**Point defects in crystals that contain tantalum compared by outward shift of the neighbours and maximum shift of a host atom**

Here we turn to 19 point defects in crystals that contain tantalum. Their outward shift of the neighbours and maximum shift of a host atom, as calculated with PET-OMAD-S in UPET 0.3.1, are listed in the table that follows.

| crystal | crystal structure | defect | mean outward shift of neighbours (Å) | max. shift of a host atom (Å) |
|---|---|---|---|---|
| TaNbAl12Mo2 | Pmmm | Al vacancy (site 3 of 6), cell of 31 atoms | -0.05 | 0.133 |
| TaNbC2 | R-3m | Nb-on-Ta antisite, cell of 28 atoms | 0.02 | 0.023 |
| ZrTaC2 | R-3m | Ta vacancy, cell of 27 atoms | 0.08 | 0.092 |
| TiTa2C3 | Immm | Ti-on-Ta antisite, cell of 30 atoms | -0.02 | 0.019 |
| TaSi3Ge2C2 | Pm | Si-on-Ge antisite (2-fold site), cell of 32 atoms | -0.05 | 0.054 |
| TaSi3SnC3 | Pmm2 | Sn vacancy, cell of 31 atoms | -0.01 | 0.175 |
| Ti2TaNbSi4 | Pmmm | Nb-on-Si antisite (site 2 of 2), cell of 32 atoms | 0.02 | 0.253 |
| TaNb3VN5 | P3m1 | Nb vacancy (site 1 of 3), cell of 39 atoms | 0.08 | 0.123 |
| TaMoN2 | P3m1 | Mo vacancy (site 1 of 2), cell of 31 atoms | 0.06 | 0.166 |
| TaSiC2 | P6_3mc | C vacancy (4-fold site), cell of 31 atoms | -0.17 | 0.200 |
| Ta6GeSn | Pm-3 | Ta vacancy, cell of 31 atoms | 0.01 | 0.184 |
| TaNb2C3 | I4/mmm | C vacancy (next to 5 Nb and 1 Ta), cell of 29 atoms | 0.10 | 0.129 |
| TiTa2NbC4 | P2/m | Ti vacancy, cell of 31 atoms | 0.03 | 0.091 |
| Ta2NbN3 | P-6 | Ta vacancy (6-fold site), cell of 35 atoms | 0.07 | 0.121 |
| TaN | NiAs type | N vacancy, cell of 35 atoms | 0.02 | 0.020 |
| Ba3Ti2TaO9 | Cmmm | Ba vacancy (site 1 of 2), cell of 29 atoms | 0.05 | 0.188 |
| TiTa2Nb2N5 | I4/mmm | N vacancy (next to 1 Nb, 4 Ta and 1 Ti), cell of 49 atoms | -0.11 | 0.132 |
| Ta4NbC5 | R-3m | C vacancy (site 3 of 3), cell of 39 atoms | 0.06 | 0.056 |
| TiTa2NbAl12 | Pmmm | Al-on-Ta antisite, cell of 32 atoms | 0.02 | 0.043 |

Setting the outward shift of the neighbours beside the maximum shift of a host atom, we see no recognizable trend in the values of this table. The 4 crystals that contain silicon have a mean maximum shift of a host atom of 0.171 Å, while the remaining ones average 0.101 Å.